# Results for films with (10-10) faces that contain nitrogen: work function and surface energy

The table lists the work function and surface energy of 16 films with (10-10) faces that contain nitrogen, as calculated with PBE in the unnamed plane-wave code.

| crystal | crystal structure | film | work function (eV) | surface energy (J/m²) |
|---|---|---|---|---|
| ZrTa2N3(10-10) | P-62m | 4.6 Å | 4.76 | 2.94 |
| TaNb2N3(10-10) | R32 | 4.4 Å | 3.92 | 2.95 |
| Zr3HfNb2C3N3(10-10) | P31m | 9.5 Å | 3.51 | 2.81 |
| HfN(10-10) | NiAs type | 8.2 Å | 3.78 | 2.01 |
| ZrN(10-10) | NiAs type | 8.3 Å | 3.42 | 2.03 |
| AlW2N(10-10) | P6_3/mmc | 12.3 Å | 4.42 | 2.10 |
| TiTaN2(10-10) | P-3m1 | 7.6 Å | 4.06 | 1.84 |
| Sc2VN3(10-10) | P-3m1 | 5.3 Å | 2.98 | 2.23 |
| VMoN2(10-10) | P6_3/mmc | 9.7 Å | 4.59 | 2.48 |
| NbN(10-10) | NiAs type | 7.8 Å | 3.62 | 2.15 |
| MoN(10-10) | P6_3/mmc | 5.0 Å | 4.43 | 1.81 |
| TaNb5N6(10-10) | P-62m | 4.4 Å | 3.79 | 2.87 |
| ZrHf2Ta3N6(10-10) | P-62m | 13.7 Å | 4.05 | 2.35 |
| ZrHf5N6(10-10) | P-62m | 9.5 Å | 3.98 | 2.52 |
| HfW5N6(10-10) | P-31m | 8.6 Å | 4.10 | 2.27 |
| Ti3CN2(10-10) | P-3m1 | 7.9 Å | 3.89 | 2.94 |

The work function and the surface energy do not appear to be related in any clear way here. Values of surface energy of 2.01 J/m² for HfN(10-10) and 2.87 J/m² for TaNb5N6(10-10) are found, despite nearly equal values of work function of 3.78 eV and 3.79 eV.